## Calculated net spin moment per atom, Fermi velocity and degree of spin polarisation near the Fermi level for crystals that contain zinc

We calculated net spin moment per atom, Fermi velocity and degree of spin polarisation near the Fermi level for 7 crystals that contain zinc with PBE in CP2K, and the results are collected in the table below. The geometries were taken as relaxed with PBEsol, a different method from the one used for these results. The average atomic mass needs no calculation of this kind, since the formula fixes it.

| crystal | structure | mean atomic mass (u) | net moment per atom (μB) | mean Fermi velocity (×10⁵ m/s) | degree of spin polarisation (%) |
|---|---|---|---|---|---|
| LaMnZn2 | P4/mmm | 81 | 0.8 | 3.96 | 17 |
| Mn2ZnAl | P4/mmm | 51 | 1.3 | 3.86 | 50 |
| Ti2ZnAg | P4/mmm | 67 | 0.3 | 3.46 | 14 |
| ZnCrSe2 | P3m1 | 69 | 1.0 | 3.02 | 100 |
| ZnCo | WC type | 62 | 0.7 | 2.86 | 65 |
| ZnCuO2 | P-4m2 | 40 | 0.2 | 2.41 | 97 |
| ZnCoSO | P3m1 | 43 | 0.7 | 1.65 | 78 |

For Fermi velocity, the range runs from 1.65 ×10⁵ m/s for ZnCoSO up to 3.96 ×10⁵ m/s for LaMnZn2. Sorting by Fermi velocity mostly sorts by mean atomic mass as well: crystals with a higher Fermi velocity generally show a higher mean atomic mass. The trend breaks for Mn2ZnAl and ZnCrSe2. With 3.86 ×10⁵ m/s against 3.02 ×10⁵ m/s, the Fermi velocity of Mn2ZnAl is higher, while its mean atomic mass of 51 u is lower than the 69 u of ZnCrSe2.